## Longitudinal speed of sound and formation energy of crystals that contain aluminium

Below are 7 crystals that contain aluminium. For each, the table gives longitudinal speed of sound and formation energy as calculated with PET-OMat-S+D3(BJ) in UPET 0.3.1.

```
crystal        structure  longitudinal speed of sound (km/s)  formation energy (eV/atom)
Al4AsP3            P-43m                               7.251                       -0.53
Al2Ga2BP5            R3m                               7.134                       -0.32
AlInAsN3            P2_1                               6.061                       -0.25
AlIn4AsP4             Cm                               4.884                       -0.25
AlGa7As6P2            R3                               4.969                       -0.22
Al2InSbAs2          Imm2                               4.595                       -0.21
Al3In3Bi3As2P         Cm                               3.751                       -0.02
```

The formation energy mostly runs against the longitudinal speed of sound. A higher longitudinal speed of sound tends to mean a lower formation energy. An example that breaks the trend is AlGa7As6P2, whose longitudinal speed of sound of 4.969 km/s is higher than the 4.884 km/s of AlIn4AsP4, but whose formation energy of -0.22 eV/atom is higher than the -0.25 eV/atom of AlIn4AsP4. For Al4AsP3 and Al2Ga2BP5, the longitudinal speed of sound is close (7.251 km/s, 7.134 km/s). The formation energy is -0.53 eV/atom for Al4AsP3 and -0.32 eV/atom for Al2Ga2BP5.